## Computed Debye temperature and Young's modulus for crystals of space group P4/nmm

The values in the table are the Debye temperature and Young's modulus of 9 crystals of space group P4/nmm, each calculated with PET-MAD-S 1.6 in UPET.

```
crystal	elastic Debye temperature (K)	Young's modulus (GPa)
RbZnBi	144	29.35
CaCdBiF	201	53.14
ThBrN	256	94.07
ThCu2Si2	296	113.71
SrZnNF	322	79.48
MoSiAs	505	257.52
SrCaO2	518	159.71
HfTiN2	563	346.45
HfTiC2	639	414.81
```

No crystal in the table exceeded the Debye temperature of HfTiC2, which came to 639 K, and none fell below the 144 K of RbZnBi. The Debye temperature and the Young's modulus tended to go up together in this table. Not every pair followed this tendency. SrZnNF had the higher Debye temperature (322 K against 256 K for ThBrN), yet its Young's modulus was lower: 79.48 GPa against 94.07 GPa.